## Transverse speed of sound, Young's modulus and formation energy of crystals of space group Cmmm

The table lists transverse speed of sound, Young's modulus and formation energy for 6 crystals of space group Cmmm, calculated with PBEsol in VASP.

\begin{tabular}{lrrr}
\hline
crystal & transverse speed of sound (km/s) & Young's modulus (GPa) & formation energy (eV/atom) \\
\hline
ScZrCo4Si4 & 4.184 & 269 & -0.874 \\
AuSn & 0.644 & 15 & -0.055 \\
In3CoNi2 & 2.627 & 153 & -0.131 \\
SrCaCu4Si4 & 3.499 & 153 & -0.421 \\
TiGeO4 & 4.864 & 310 & -2.464 \\
NbAl6Mo & 4.490 & 235 & -0.346 \\
\hline
\end{tabular}

The table shows a tendency toward a lower formation energy in crystals with a higher Young's modulus. One exception: NbAl6Mo, with Young's modulus 235 GPa, has a formation energy of -0.346 eV/atom, while SrCaCu4Si4, with Young's modulus 153 GPa, has -0.421 eV/atom. So NbAl6Mo has the higher Young's modulus but its formation energy is higher. The highest formation energy belongs to AuSn, at -0.055 eV/atom. The lowest belongs to TiGeO4, at -2.464 eV/atom.